## Films that contain nitrogen: work function, density of states near the Fermi level and surface energy

This brief collects calculated values of work function, density of states near the Fermi level and surface energy for 18 films that contain nitrogen. All calculations were done with PBEsol in GPAW 26.7.0.

```json
[
  {"crystal": "Ti3CN2(001)", "crystal structure": "Immm", "film": "9.0 Å", "work function (eV)": 3.084, "DOS within 0.2 eV of the Fermi level (states/eV per atom)": 0.48, "surface energy (J/m²)": 2.977},
  {"crystal": "Zr2TiN3(001)", "crystal structure": "Immm", "film": "9.4 Å", "work function (eV)": 2.790, "DOS within 0.2 eV of the Fermi level (states/eV per atom)": 0.45, "surface energy (J/m²)": 2.864},
  {"crystal": "Al2RuN3(010)", "crystal structure": "Pmmn", "film": "4.2 Å", "work function (eV)": 3.925, "DOS within 0.2 eV of the Fermi level (states/eV per atom)": 0.40, "surface energy (J/m²)": 1.413},
  {"crystal": "Ti2VC2N(110)", "crystal structure": "I4mm", "film": "8.4 Å", "work function (eV)": 3.711, "DOS within 0.2 eV of the Fermi level (states/eV per atom)": 0.35, "surface energy (J/m²)": 1.531},
  {"crystal": "Zr3Hf3SiC2N3(010)", "crystal structure": "Cm", "film": "15.0 Å", "work function (eV)": 3.014, "DOS within 0.2 eV of the Fermi level (states/eV per atom)": 0.32, "surface energy (J/m²)": 3.232},
  {"crystal": "Ta5NbN6(10-10)", "crystal structure": "P-62m", "film": "9.0 Å", "work function (eV)": 4.692, "DOS within 0.2 eV of the Fermi level (states/eV per atom)": 0.45, "surface energy (J/m²)": 3.567},
  {"crystal": "Nb2CN(10-10)", "crystal structure": "P-3m1", "film": "7.8 Å", "work function (eV)": 3.655, "DOS within 0.2 eV of the Fermi level (states/eV per atom)": 0.48, "surface energy (J/m²)": 2.662},
  {"crystal": "TaNbN2(11-20)", "crystal structure": "P-6m2", "film": "8.9 Å", "work function (eV)": 4.054, "DOS within 0.2 eV of the Fermi level (states/eV per atom)": 0.38, "surface energy (J/m²)": 2.893},
  {"crystal": "Hf3AlN(110)", "crystal structure": "Cmcm", "film": "6.3 Å", "work function (eV)": 3.583, "DOS within 0.2 eV of the Fermi level (states/eV per atom)": 0.99, "surface energy (J/m²)": 2.420},
  {"crystal": "HfTi2N3(010)", "crystal structure": "C2/c", "film": "9.2 Å", "work function (eV)": 2.991, "DOS within 0.2 eV of the Fermi level (states/eV per atom)": 0.41, "surface energy (J/m²)": 2.924},
  {"crystal": "ZrTiN2(10-10)", "crystal structure": "R-3m", "film": "3.6 Å", "work function (eV)": 3.013, "DOS within 0.2 eV of the Fermi level (states/eV per atom)": 0.67, "surface energy (J/m²)": 2.893},
  {"crystal": "TiNb2CN2(010)", "crystal structure": "Imm2", "film": "6.5 Å", "work function (eV)": 3.127, "DOS within 0.2 eV of the Fermi level (states/eV per atom)": 0.38, "surface energy (J/m²)": 1.657},
  {"crystal": "Ba2N(10-11)", "crystal structure": "R-3m", "film": "16.8 Å", "work function (eV)": 2.095, "DOS within 0.2 eV of the Fermi level (states/eV per atom)": 0.61, "surface energy (J/m²)": 0.306},
  {"crystal": "Hf3C2N(110)", "crystal structure": "I4/mmm", "film": "9.1 Å", "work function (eV)": 3.363, "DOS within 0.2 eV of the Fermi level (states/eV per atom)": 0.20, "surface energy (J/m²)": 1.822},
  {"crystal": "NbVN2(11-20)", "crystal structure": "P-6m2", "film": "4.3 Å", "work function (eV)": 3.956, "DOS within 0.2 eV of the Fermi level (states/eV per atom)": 0.86, "surface energy (J/m²)": 2.761},
  {"crystal": "HfMoN2(100)", "crystal structure": "Pnnm", "film": "7.5 Å", "work function (eV)": 4.184, "DOS within 0.2 eV of the Fermi level (states/eV per atom)": 0.70, "surface energy (J/m²)": 2.357},
  {"crystal": "HfTi3N2(010)", "crystal structure": "Amm2", "film": "13.9 Å", "work function (eV)": 3.621, "DOS within 0.2 eV of the Fermi level (states/eV per atom)": 0.69, "surface energy (J/m²)": 2.414},
  {"crystal": "ZrMoN2(11-20)", "crystal structure": "P-6m2", "film": "6.0 Å", "work function (eV)": 3.687, "DOS within 0.2 eV of the Fermi level (states/eV per atom)": 0.92, "surface energy (J/m²)": 1.941}
]
```

There is no clear connection between the work function and the surface energy of these crystals. At 3.567 J/m², the surface energy of Ta5NbN6(10-10) is the highest in the set. At the other end is Ba2N(10-11), with 0.306 J/m². Compare Ti3CN2(001) (work function 3.084 eV, surface energy 2.977 J/m²) with TiNb2CN2(010) (work function 3.127 eV, surface energy 1.657 J/m²): the first property is nearly equal, the second is not.